### Calculated c-axis lattice thermal conductivity at 300 K and formation energy of crystals of space group R3m

For 8 crystals of space group R3m, c-axis lattice thermal conductivity at 300 K and formation energy were computed at the PBEsol level using the unnamed plane-wave code and are summarized in the table.

```
crystal,c-axis lattice thermal conductivity at 300 K (W/(m K)),formation energy (eV/atom)
MgZn3SeS3,14.16,-0.92
Zn3BeSeS3,17.50,-0.83
AlGa3P4,38.48,-0.45
CdPb3Te2Se2,0.90,-0.42
AlGaIn2N4,44.49,-0.41
Al7Sb3As4,16.08,-0.26
Si7Ge,38.81,0.01
Ge11Sn3,13.53,0.04
```

Formation energy varies independently of c-axis lattice thermal conductivity at 300 K across the listed crystals, as far as the table shows.